Table of minimum optical phonon frequency, Young's modulus and elastic constant C44 for crystals of space group Fm-3m

The table lists the minimum optical phonon frequency, Young's modulus and elastic constant C44 of 11 crystals of space group Fm-3m, as calculated with PET-OMAD-S in UPET.

<table>
<tr><th>crystal</th><th>min. optical phonon at Γ (cm⁻¹)</th><th>Young's modulus (GPa)</th><th>C44 (GPa)</th></tr>
<tr><td>K2TaPO6</td><td>200.23</td><td>373</td><td>156</td></tr>
<tr><td>AgW2O6</td><td>−36.22</td><td>273</td><td>58</td></tr>
<tr><td>Ba2ZnWO6</td><td>104.37</td><td>153</td><td>79</td></tr>
<tr><td>Sr6BiSbN2</td><td>35.43</td><td>102</td><td>42</td></tr>
<tr><td>Sr6BiPN2</td><td>−48.84</td><td>98</td><td>39</td></tr>
<tr><td>Sr6BiAsN2</td><td>−33.85</td><td>95</td><td>39</td></tr>
<tr><td>Ba2SbPS6</td><td>−119.04</td><td>95</td><td>30</td></tr>
<tr><td>Rb2NaRhF6</td><td>62.42</td><td>58</td><td>19</td></tr>
<tr><td>Li3Bi</td><td>164.69</td><td>47</td><td>38</td></tr>
<tr><td>ScBiH6</td><td>−144.06</td><td>41</td><td>5</td></tr>
<tr><td>Li3Pb</td><td>187.86</td><td>36</td><td>29</td></tr>
</table>

The Young's modulus ranges from 36 GPa for Li3Pb to 373 GPa for K2TaPO6. As a rule, crystals whose Young's modulus is higher also have a higher elastic constant C44.

One departure is seen for AgW2O6, whose Young's modulus of 273 GPa is higher than the 153 GPa of Ba2ZnWO6, while its elastic constant C44 of 58 GPa is lower than the 79 GPa of Ba2ZnWO6. A mean Young's modulus of 266 GPa is found for the 3 crystals that contain oxygen. The others average 72 GPa.

Imaginary phonon frequencies are listed in the table as negative values. Their presence shows that the structure is not stable in the given form.